**A comparison of density of states near the Fermi level and formation energy across crystals of four elements**

Here we consider 10 crystals of four elements and report their density of states near the Fermi level and formation energy, which were calculated at the rev-vdW-DF2 level with CP2K. The mean atomic mass simply reflects the formula of each crystal and is not a calculated result.

```
crystal            DOS within 0.2 eV of the Fermi level (states/eV per atom)  formation energy (eV/atom)  mean atomic mass (u)
HgSnTeSe (P-6m2)                                                         0.4                     -0.0522                   131
ZrHfTaSi (Pm)                                                            0.9                     -0.2683                   120
NbPtTe2Se2 (Pm)                                                          0.6                     -0.3883                   117
ReMoSe2S2 (R3m)                                                          0.6                     -0.5393                    84
Ta2VCN2 (Amm2)                                                           0.2                     -1.0649                    75
NbW2Si5Ge (Cm)                                                           0.3                     -0.2254                    75
CaYSbS (P4/mmm)                                                          0.0                     -1.6718                    71
AlIn4AsN4 (Imm2)                                                         0.2                     -0.1918                    62
HfSi3Ge2C2 (P3m1)                                                        0.3                      0.0597                    54
Ti2V2WC5 (R-3m)                                                          0.4                     -0.6521                    44
```

The density of states near the Fermi level does not follow the formation energy in any recognizable way across these crystals. The formation energy ranges from -1.6718 eV/atom for CaYSbS to 0.0597 eV/atom for HfSi3Ge2C2. Whether all of these crystals can be prepared is not something these calculations can show, and a number of them exist only on paper.